Crystals of two elements: mean nearest-neighbour distance and static permittivity

What follows is a table of 6 crystals of two elements. The mean nearest-neighbour distance and static permittivity in it were calculated at the PBEsol+D4 level with the unnamed code.

| crystal | structure | mean nearest-neighbour distance (Å) | static relative permittivity |
|---|---|---|---|
| MgSe | NiAs type | 2.710 | 14.69 |
| MgSe | zinc blende | 2.556 | 7.13 |
| AlAs | zinc blende | 2.443 | 11.38 |
| CaO | rock salt | 2.375 | 15.31 |
| MgSe | rock salt | 2.706 | 16.28 |
| MgSe | wurtzite | 2.555 | 7.21 |

The mean nearest-neighbour distance ranges from 2.375 Å for CaO up to 2.710 Å for MgSe (NiAs type). In this table I can't see any clear relation between mean nearest-neighbour distance and static permittivity.